## Crystals that contain oxygen: density, volume per atom and formation energy

Set: 14 crystals that contain oxygen. Quantities: density, volume per atom and formation energy. Source: MACE-MPA-0 calculations in MACE 0.3.16. Mean atomic mass comes from the formula, not from the calculations.

```
crystal       structure  density (g/cm³)  volume per atom (Å³)  formation energy (eV/atom)  mean atomic mass (u)
Ba2Tl2CuO6       I4/mmm              7.6                 16.72                       -1.54                    77
KAuO2             P-3m1              7.1                 15.73                       -0.51                    67
BaNaZrBiO6        F-43m              6.1                 15.07                       -2.30                    56
YTaO4             I-4m2              6.1                 15.17                       -3.37                    56
LaAl4Bi3O12       Im-3m              8.0                 11.07                       -2.48                    53
Hf2SiGeO8          Cmm2              7.6                 10.60                       -2.90                    49
La4Si3O12           R-3              6.5                 11.13                       -3.20                    44
Mg3SnO            Pm-3m              4.2                 16.34                       -1.13                    42
ScTaNbAlO8           P2              5.8                 11.23                       -3.12                    39
Mg2Zn2CdCuO6         Cm              4.8                 12.94                       -1.70                    38
YSc2TiO6            R32              4.4                 12.21                       -3.33                    32
MgHfB2O6            R-3              5.3                 10.07                       -3.01                    32
SiGeN2O              Cm              3.7                 13.13                       -1.18                    29
ZnBe3O4            Amm2              3.8                  8.65                       -2.43                    20
```

A higher mean atomic mass usually goes with a higher density in this table. The trend fails for KAuO2 against LaAl4Bi3O12. Mean atomic mass: 67 u and 53 u. Density: 7.1 g/cm³ and 8.0 g/cm³. The density of KAuO2 is lower despite the higher mean atomic mass. The volume per atom is 15.73 Å³ for KAuO2 and 11.07 Å³ for LaAl4Bi3O12. The extra room outweighs the heavier atoms. That is why KAuO2 is the less dense crystal. Likewise, Mg3SnO does not follow the tendency when set against MgHfB2O6. Its mean atomic mass is 42 u, while MgHfB2O6 has 32 u. So Mg3SnO has the higher mean atomic mass. Its density of 4.2 g/cm³ is still lower than the 5.3 g/cm³ of MgHfB2O6. Mg3SnO has a higher mean atomic mass than MgHfB2O6. Its volume per atom is larger, 16.34 Å³ against 10.07 Å³. Since density is mass over volume per atom, Mg3SnO ends up less dense. Top of the range in density: LaAl4Bi3O12, 8.0 g/cm³. Bottom: SiGeN2O, 3.7 g/cm³. The 3 crystals that contain magnesium have a mean density of 4.8 g/cm³. The rest average 6.1 g/cm³.